### Band gaps for crystals that contain mercury

Using Quantum ESPRESSO with PBE+D3(BJ), we calculated the band gaps of 14 crystals that contain mercury, and the results are collected in the table. Structures used here were relaxed beforehand with PBE. Only the formula is needed for the mean atomic mass, so it is not a result of the calculations.

| crystal | structure | band gap (eV) | mean atomic mass (u) |
|---|---|---|---|
| Na4Tl3Hg | P-4m2 | 0.00 | 113.2 |
| Mg2Hg3Te4Se | R3m | 0.00 | 124.0 |
| Zn2Hg2SeS3 | P3m1 | 0.00 | 88.4 |
| Hg7Se5S2 | R3m | 0.00 | 133.1 |
| HgCdSe2 | P-4m2 | 0.00 | 117.7 |
| Hg2PbP2 | P-4m2 | 0.00 | 134.1 |
| Cd3HgSe2S2 | Pmm2 | 0.23 | 95.0 |
| Cd3HgSe2S2 | Pm | 0.29 | 95.0 |
| Cd3HgSeS3 | Pm | 0.42 | 89.1 |
| CuHgSBr | Pmma | 0.44 | 94.0 |
| Zn3HgSe2S2 | Pmm2 | 0.56 | 77.3 |
| Cd3HgS4 | Pm | 0.60 | 83.3 |
| Mg3HgSe2S2 | Pmm2 | 1.28 | 61.9 |
| BaHgO2 | R-3m | 2.36 | 92.5 |

In general, a larger band gap goes with a lower mean atomic mass in this table. Consider Cd3HgSe2S2 (Pm) and Zn2Hg2SeS3. Although the band gap of Cd3HgSe2S2 (Pm) is larger (0.29 eV against 0.00 eV), its mean atomic mass is higher: 95.0 u against 88.4 u.